### Band gap and mean nearest-neighbour distance of crystals that contain lithium

For 17 crystals that contain lithium, band gap and mean nearest-neighbour distance were calculated with r2SCAN+D4 using VASP 6.6.1. The results are listed below. The mean atomic mass needs no calculation. It is fixed by the formula.

```
crystal,structure,band gap (eV),mean atomic mass (u),mean nearest-neighbour distance (Å)
Li2AuSb,F-43m,0.00,83.15,2.82
LiBiO2,P4mm,1.82,61.98,2.04
Li2AgSb,F-43m,0.79,60.88,2.85
LiAg,CsCl type,0.00,57.41,2.71
LiAg,R-3m,0.00,57.41,2.78
Li3Au,Fm-3m,0.00,54.45,2.69
BaLiLaTeO6,F-43m,4.04,50.68,2.11
Li2CuSb,F-43m,0.82,49.80,2.71
LiMg2Ag,Heusler,0.00,40.86,2.86
Li3Ag,Cu3Au type,0.00,32.17,2.86
LiAsO3,R-3,4.63,25.97,1.85
LiCl,wurtzite,6.72,21.20,2.36
Li2H2SeO5,P2_1,5.01,17.49,1.50
LiAlO2,R-3m,7.59,16.48,1.95
Li2H2SO5,P2_1,6.62,12.80,1.41
LiN3,R-3m,3.99,12.24,1.44
LiH,rock salt,3.65,3.97,2.00
```

In most pairs of crystals, the one with the larger band gap has the smaller mean nearest-neighbour distance. The tendency does not hold for LiCl and LiN3. With band gap values of 6.72 eV and 3.99 eV, the mean nearest-neighbour distance of LiCl is larger: 2.36 Å against 1.44 Å. The 5 entries that contain silver have an average band gap of 0.16 eV, compared with 3.74 eV for all other entries.